Crystals of space group P6_3/mmc: computed mean nearest-neighbour distance and density

The table below lists the mean nearest-neighbour distance and density of 11 crystals of space group P6_3/mmc, calculated with PBE in Quantum ESPRESSO 7.5.

| crystal | mean nearest-neighbour distance (Å) | density (g/cm³) |
|---|---|---|
| TaSn | 2.66 | 9.20 |
| Hf2VRe3 | 2.75 | 15.68 |
| LiCuH2 | 1.95 | 4.08 |
| Ge | 2.49 | 5.07 |
| NbMn2 | 2.51 | 8.53 |
| La2Ge | 3.21 | 6.78 |
| La2Pb | 3.38 | 8.04 |
| La | 3.74 | 6.17 |
| V4InC3 | 2.15 | 6.62 |
| Nb2InC | 2.41 | 8.13 |
| La2Sn | 3.34 | 6.79 |

The highest density in the table is found for Hf2VRe3 (15.68 g/cm³), and the lowest density for LiCuH2 (4.08 g/cm³). The values of density show no clear dependence on mean nearest-neighbour distance here.